## Density and volume per atom for crystals of space group R-3c

We calculated the density and volume per atom of 14 crystals of space group R-3c at the PET-MAD-S 1.6 level with UPET. The values are listed in the table below. Unlike the other columns, the mean atomic mass is obtained from the formula alone and not from the calculations.

| crystal | density (g/cm³) | volume per atom (Å³) | mean atomic mass (u) |
|---|---|---|---|
| WSbAs3 | 8.2 | 21.50 | 106.1 |
| TeO3 | 6.3 | 11.55 | 43.9 |
| Ag2I3 | 6.1 | 32.33 | 119.3 |
| TeSe3 | 6.1 | 24.99 | 91.1 |
| Sr3Te2O9 | 5.7 | 13.72 | 47.3 |
| SeO3 | 5.6 | 9.44 | 31.7 |
| YAlO3 | 5.4 | 10.12 | 32.8 |
| LiMoO3 | 4.9 | 10.16 | 30.2 |
| In2S3 | 4.9 | 22.25 | 65.2 |
| SO3 | 4.4 | 7.63 | 20.0 |
| Ca4PdO6 | 4.3 | 12.64 | 33.0 |
| Cs6Br4O | 4.0 | 43.24 | 103.0 |
| ScF3 | 2.6 | 16.29 | 25.5 |
| AlH3 | 1.5 | 8.53 | 7.5 |

There is a broad tendency for the volume per atom to increase with the mean atomic mass: entries with a higher mean atomic mass mostly show a larger volume per atom. TeO3 and ScF3 depart from this trend: TeO3 has the higher mean atomic mass (43.9 u against 25.5 u), yet its volume per atom is smaller (11.55 Å³ against 16.29 Å³). Cs6Br4O shows the largest volume per atom of all entries, 43.24 Å³. At the other end of the range lies SO3, with 7.63 Å³. The volume per atom rises steadily on going down the group in the series SO3 7.63 Å³, SeO3 9.44 Å³, TeO3 11.55 Å³.